**Lead-doped crystals that contain oxygen: maximum atomic spin moment and gap between filled and empty levels**

None of the numbers in this table were measured. They are the maximum atomic spin moment and gap between filled and empty levels of 10 lead-doped crystals that contain oxygen, computed with PBE in CP2K. These calculations start from structures that had already been relaxed, using PBEsol rather than the method applied here.

```
crystal    crystal structure                                                                defect  max. spin moment of an atom (μB)  gap between filled and empty levels (eV)
Al3GaO6                   Cm                                            Pb-doped, cell of 30 atoms                             0.439                                      0.06
Al2O3                   R-3c                                            Pb-doped, cell of 40 atoms                             0.504                                      0.34
LaYAl2O6                 R32                                            Pb-doped, cell of 40 atoms                             0.457                                      0.40
NaScO2                  R-3m  Pb-doped, +4.5% biaxial strain in the (0001) plane, cell of 28 atoms                             0.437                                      0.00
Sc2AlGaO6                 R3                                            Pb-doped, cell of 40 atoms                             0.400                                      0.29
BiBrO                      –                                     Pb-doped, sheet, cell of 24 atoms                             0.237                                      0.13
ScAlBi2O6                R-3                                            Pb-doped, cell of 40 atoms                             0.262                                      0.09
AlFeBi2O6                 R3                                            Pb-doped, cell of 40 atoms                             4.028                                      0.00
AlGaO3                    Cm                                            Pb-doped, cell of 30 atoms                             0.417                                      0.00
BiFeO3                   R3c                                            Pb-doped, cell of 30 atoms                             3.875                                      0.00
```

Among these crystals, no consistent link between the maximum atomic spin moment and the gap between filled and empty levels stands out.